Listed below are 10 crystals that contain arsenic with their effective hole mass and band gap, as obtained from vdW-DF-cx calculations in SIESTA. The mean atomic mass is not a calculated result but follows directly from the chemical formula.

| crystal | hole mass (mₑ) | band gap (eV) | mean atomic mass (u) |
|---|---|---|---|
| AlGa2SbAs2 (Cm) | 0.08 | 0.42 | 73.01 |
| Al3SbAs2 (P3m1) | 0.22 | 0.73 | 58.76 |
| NaLi2As (Heusler) | 0.28 | 1.20 | 27.95 |
| GaBAsN (P-6m2) | 0.21 | 0.76 | 42.37 |
| AlInAs2 (R3m) | 0.10 | 0.49 | 72.91 |
| Al2AsP (R3m) | 0.31 | 1.33 | 39.96 |
| MgGeAs2 (Pna2_1) | 0.15 | 0.61 | 61.69 |
| Al8Sb3As5 (Cm) | 0.22 | 0.82 | 59.73 |
| GaAsP2S6 (R3) | 0.89 | 0.76 | 39.90 |
| InBAsN (P-6m2) | 1.02 | 0.66 | 53.64 |

A tendency is seen for the mean atomic mass to be lower where the band gap is larger. One deviation is found for Al8Sb3As5 and InBAsN. The band gap is 0.82 eV for Al8Sb3As5 and 0.66 eV for InBAsN, while the mean atomic mass is 59.73 u and 53.64 u, so the mean atomic mass of Al8Sb3As5 is higher despite its larger band gap. Of all entries, Al2AsP has the largest band gap, at 1.33 eV, and AlGa2SbAs2 the smallest, at 0.42 eV.